### Calculated values of minimum direct gaps for crystals that contain niobium

We calculated the minimum direct gaps of 13 crystals that contain niobium with WC, using FLEUR MaX-R8.1, and collect the results in the table below. The structures entering the calculations were taken from an earlier relaxation with PBEsol. Unlike the other columns, the mean atomic mass does not result from the calculations and is obtained from the formula alone.

| crystal | structure | mean atomic mass (u) | minimum direct gap (eV) |
|---|---|---|---|
| LiNbO3 | C2/m | 29.57 | 3.720 |
| LiNbO3 | R3c | 29.57 | 3.516 |
| ScNbO4 | P-4m2 | 33.64 | 2.193 |
| Li2TaNbO6 | R3 | 38.37 | 3.560 |
| YNbO4 | P-4m2 | 40.97 | 2.119 |
| K2TaNbO6 | P4/mmm | 44.80 | 1.983 |
| LaNbO4 | C2/c | 49.30 | 3.802 |
| LaNbO4 | P-4m2 | 49.30 | 2.047 |
| LuNbO4 | P-4m2 | 55.31 | 1.996 |
| ScNbPb2O6 | P4/mmm | 64.83 | 1.398 |
| TaNbN2 | Imm2 | 75.47 | 0.647 |
| NbAg3Se4 | P-43m | 91.55 | 1.776 |
| NbCu3Te3Se | R3m | 93.16 | 1.409 |

A larger minimum direct gap is, for most of the crystals, accompanied by a lower mean atomic mass. Comparing LaNbO4 (C2/c) and ScNbO4 shows a deviation from this behaviour, since LaNbO4 (C2/c) combines a larger minimum direct gap (3.802 eV against 2.193 eV) with a mean atomic mass that is higher (49.30 u against 33.64 u). For the 3 crystals that contain lithium, we obtain a mean minimum direct gap of 3.599 eV, while the rest average 1.937 eV.